UPET 0.3.1 calculations with PET-MAD-S 1.6 provided the density and lattice parameter c of the 6 crystals of space group R3 that contain hydrogen in the table.

| crystal | density (g/cm³) | c (Å) |
|---|---|---|
| Sr2Al3Ge3PbH3 | 4.815 | 15.2964 |
| V2AgHO6 | 4.750 | 16.1517 |
| NaV2HO6 | 3.423 | 16.2337 |
| LiV2HO6 | 3.617 | 14.4994 |
| SrAl3Ge3Pb2H3 | 5.589 | 15.7643 |
| V2CuHO6 | 4.731 | 14.2161 |

The lattice parameter c is largest for NaV2HO6, at 16.2337 Å, and smallest for V2CuHO6, at 14.2161 Å. No clear relation between the lattice parameter c and the density is apparent in the table.